**Crystals of space group Pmmm that contain palladium: maximum atomic spin moments**

We look at 7 crystals of space group Pmmm that contain palladium. Their maximum atomic spin moments were calculated with LDA. The code was SIESTA. The structures used here come from an earlier relaxation with PBEsol. The mean atomic mass does not depend on the method. It follows from the formula.

\begin{tabular}{lrr}
\hline
crystal & mean atomic mass (u) & max. spin moment of an atom (μB) \\
\hline
Fe2Ni5Pd & 63.9 & 2.8 \\
MnNi2Pd & 69.7 & 3.0 \\
MnCoNiPd & 69.7 & 2.9 \\
Fe2Ni4PdPt & 81.0 & 3.0 \\
MnNi5PdPt & 81.2 & 3.1 \\
MnCoPd2 & 81.7 & 3.6 \\
MnFe3Pd2Pt2 & 103.2 & 3.1 \\
\hline
\end{tabular}

Compare maximum atomic spin moment and mean atomic mass. In most cases, the crystal with the larger maximum atomic spin moment also has the higher mean atomic mass. Compare MnCoPd2 with MnFe3Pd2Pt2. MnCoPd2 has the larger maximum atomic spin moment: 3.6 μB against 3.1 μB. Its mean atomic mass is lower, though: 81.7 u against 103.2 u. The maximum atomic spin moment ranges from 2.8 μB for Fe2Ni5Pd to 3.6 μB for MnCoPd2.